## Computed density of states near the Fermi level and change in volume per atom of point defects in crystals that contain niobium

All values in the table below are results of calculations with r2SCAN in the unnamed code. They give the density of states near the Fermi level and change in volume per atom of 9 point defects in crystals that contain niobium.

```
crystal     crystal structure                      defect  DOS within 0.4 eV of the Fermi level (states/eV per atom)  change in volume (%)
Ta2NbN3                 P-62c  Sb-doped, cell of 36 atoms                                                      0.142                 2.346
ZrTi2NbSi8                 Cm  Sb-doped, cell of 48 atoms                                                      0.353                 1.730
NbWMo                    P3m1  Pb-doped, cell of 27 atoms                                                      0.537                 1.118
Nb3Se4                 P6_3/m  Br-doped, cell of 42 atoms                                                      0.391                 0.781
Nb3Sn                   Pm-3n  Hf-doped, cell of 32 atoms                                                      1.091                 0.612
Nb4V2C3                  C2/m                     12.5% W                                                      0.479                 0.370
NbN                   WC type   W-doped, cell of 36 atoms                                                      0.081                -0.443
Nb3Au2                 I4/mmm   V-doped, cell of 25 atoms                                                      0.637                -1.007
TiNbS4                   Cmmm   N-doped, cell of 24 atoms                                                      0.366                -1.673
```

Of all crystals listed, Sb-doped Ta2NbN3 has the largest change in volume per atom (2.346 %) and N-doped TiNbS4 the smallest (-1.673 %). The change in volume per atom gives no reliable indication of the density of states near the Fermi level in this set.